# Calculated minimum direct gaps of crystals that contain sulfur

This table holds calculated minimum direct gaps for 13 crystals that contain sulfur. I ran the calculations in PySCF 2.15.1 at the HSE06 level. I had relaxed the crystal structures with r2SCAN before these calculations. Unlike the other columns, the mean atomic mass comes from the formula, not from the calculations.

| crystal | structure | minimum direct gap (eV) | mean atomic mass (u) |
|---|---|---|---|
| CsCu3S2 | P-3m1 | 2.33 | 64.61 |
| SnPb3S4 | Cmmm | 0.42 | 108.57 |
| Pb4SeS3 | Pmmm | 0.71 | 125.49 |
| Ca3ZnS4 | Pm-3m | 0.33 | 39.23 |
| Rb2S | antifluorite | 3.43 | 67.67 |
| Au2S | Pn-3m | 2.46 | 142.00 |
| Cu2S | Pn-3m | 2.10 | 53.05 |
| Cd4TeSeS2 | Cm | 1.06 | 90.04 |
| ZnHgS2 | P6_3mc | 1.14 | 82.52 |
| Pb2SeS | P-4m2 | 1.27 | 131.36 |
| HgPb2S3 | Immm | 1.63 | 118.53 |
| Cd2Hg2SeS3 | P3m1 | 0.64 | 100.14 |
| GePb3S4 | P4/mmm | 0.69 | 102.81 |

Sorting the crystals by minimum direct gap does not bring their mean atomic mass into any recognisable order. In this table the largest minimum direct gap belongs to Rb2S, with 3.43 eV, and the smallest minimum direct gap to Ca3ZnS4, with 0.33 eV.